Computed Fermi velocity, mean nearest-neighbour distance and formation energy of crystals that contain aluminium

For 10 crystals that contain aluminium, I calculated the Fermi velocity, mean nearest-neighbour distance and formation energy with RPBE, using VASP. The values are collected below.

| crystal | mean Fermi velocity (×10⁵ m/s) | mean nearest-neighbour distance (Å) | formation energy (eV/atom) |
|---|---|---|---|
| Al2Ni (P-3m1) | 5.714 | 2.4980 | -0.31 |
| AlPd (CsCl type) | 10.389 | 2.6823 | -0.85 |
| Al2PtIr (P4/mmm) | 8.581 | 2.6518 | -0.93 |
| AlCu (P4/nmm) | 8.736 | 2.5772 | -0.14 |
| AlCo (R-3m) | 3.287 | 2.5149 | -0.23 |
| AlGaSbN (P-6m2) | 2.918 | 2.4106 | 0.74 |
| AlCo (P4/nmm) | 3.087 | 2.4481 | -0.25 |
| AlCu2Ru (F-43m) | 4.835 | 2.5844 | -0.15 |
| AlCu2Mo (F-43m) | 2.975 | 2.6430 | 0.17 |
| AlNiCu2 (F-43m) | 7.866 | 2.5306 | -0.26 |

The highest Fermi velocity in the table belongs to AlPd (10.389 ×10⁵ m/s), and the lowest to AlGaSbN (2.918 ×10⁵ m/s). On the whole, the Fermi velocity runs against the formation energy: where the formation energy is higher, the Fermi velocity is usually lower. One departure from the trend: AlCu has a higher formation energy than Al2Ni (-0.14 eV/atom versus -0.31 eV/atom), while its Fermi velocity is higher (8.736 ×10⁵ m/s versus 5.714 ×10⁵ m/s). AlCu2Ru and AlCo (P4/nmm) form a further exception: AlCu2Ru has the higher formation energy (-0.15 eV/atom against -0.25 eV/atom), yet its Fermi velocity of 4.835 ×10⁵ m/s is higher than the 3.087 ×10⁵ m/s of AlCo (P4/nmm).